**Crystals that contain gallium: Young's modulus and longitudinal speed of sound**

The following table gives calculated values for the Young's modulus and longitudinal speed of sound of 14 crystals that contain gallium. All values come from PET-OMAD-S calculations performed in UPET 0.3.1.

```
crystal	Young's modulus (GPa)	longitudinal speed of sound (km/s)
Ga2In3As5 (Cm)	72	4.1
Al4Ga3InAs2P6 (Cm)	98	5.8
Al3GaAu2 (Pn-3m)	78	4.0
Ta3Ga2 (P4/mbm)	259	4.8
Al2Ga2Se3S3 (Cm)	76	4.8
LuYGaN3 (P3m1)	142	5.4
Ga3BiP2 (I-4m2)	78	4.2
Sc2Al3Ga3N8 (Pm)	199	7.9
AlGa2In3Sb6 (C2)	59	3.7
GaInB2N4 (I-4)	358	8.4
Ga2Tl2Te3Se (Cmcm)	38	2.5
ScGaN2 (P3m1)	157	7.1
HfGaNi2 (Heusler)	100	4.3
GaIr (Pnma)	171	4.4
```

A higher Young's modulus is usually accompanied by a higher longitudinal speed of sound in this table. An exception is GaIr compared with Al4Ga3InAs2P6. Its Young's modulus is higher: 171 GPa versus 98 GPa. Its longitudinal speed of sound is lower: 4.4 km/s versus 5.8 km/s.

Ta3Ga2 and ScGaN2 also run against the tendency: the Young's modulus is higher for Ta3Ga2, at 259 GPa compared with 157 GPa, while the longitudinal speed of sound of Ta3Ga2, 4.8 km/s, is lower than that of ScGaN2, 7.1 km/s. Averaged over the 4 crystals that contain nitrogen, the longitudinal speed of sound is 7.2 km/s. For the remaining crystals the average is 4.3 km/s.

Calculations of this kind do not show whether all of these crystals can be made, and some of them exist only on paper.